Using VASP with LAK, we calculated the net spin moments per atom of 9 crystals that contain lithium. The table summarizes the values. The calculations were performed on crystal structures previously relaxed with PBEsol. The mean atomic mass in the table is not a result of the calculations. It follows directly from the formula.

```
crystal      structure  mean atomic mass (u)  net moment per atom (μB)
LiFe6Si2Ge2        R3m                 49.40                       1.3
LiCrS2            C2/m                 30.76                       0.0
LiMg2Mn3O8         R3m                 24.88                       0.6
LiFeAs          P4/nmm                 45.90                       0.8
LiMnPO4          P-42c                 22.41                       0.7
LiMg2Co3O8         R3m                 25.74                       0.7
LiMnPO4        P-42_1m                 22.41                       0.7
Li3Mn3SbO8        C2/m                 29.03                       0.2
LiMnPO4            I-4                 22.41                       0.7
```

The largest net spin moment per atom in the table belongs to LiFe6Si2Ge2 (1.3 μB), and the smallest belongs to LiCrS2 (0.0 μB). The net spin moment per atom does not follow the mean atomic mass in any clear way across this set.